## Computed mean nearest-neighbour distance and surface energy for films with (100) faces

The following table contains calculated values of the mean nearest-neighbour distance and surface energy for 18 films with (100) faces. The calculations were performed in UPET with PET-MAD-S 1.6.

```
crystal	crystal structure	film	mean nearest-neighbour distance (Å)	surface energy (J/m²)
AlBN2(100)	Pmn2_1	12.7 Å	1.6173	0.825
BaCu2S2(100)	I4/mmm	3.9 Å	2.3662	0.648
PdF2(100)	P4_2/mnm	9.6 Å	2.0617	0.728
HfCo2Si2(100)	I4/mmm	5.6 Å	2.3144	2.869
GaAu(100)	Pnma	12.4 Å	2.5896	0.898
Al2Cu(100)	C2/m	6.7 Å	2.6207	1.050
Zn4CdSe5(100)	I-4m2	6.2 Å	2.4317	0.453
TiO2(100)	P2_1/c	9.4 Å	1.8543	1.319
In5Sb4As(100)	I-4m2	9.3 Å	2.7604	0.472
Al2CuAu(100)	P2_1/m	18.6 Å	2.5059	1.250
ZrTiN(100)	Pmn2_1	7.9 Å	2.0562	2.453
CaPd2As2(100)	I4/mmm	8.6 Å	2.5911	0.814
Nb2WMo2(100)	C2/m	13.0 Å	2.6449	2.692
LuNi2B2C(100)	I4/mmm	6.9 Å	1.8157	2.406
PdSn(100)	Pnma	6.1 Å	2.6264	1.212
Ga3As2N(100)	Imm2	3.8 Å	2.0457	0.453
CaZnBiF(100)	P4/nmm	6.3 Å	2.4772	0.471
CO2(100)	P4_12_12	6.0 Å	1.2783	0.169
```

From these data, no systematic connection between surface energy and mean nearest-neighbour distance can be identified. At 2.869 J/m², the surface energy of HfCo2Si2(100) is the highest in this set. That of CO2(100), at 0.169 J/m², is the lowest.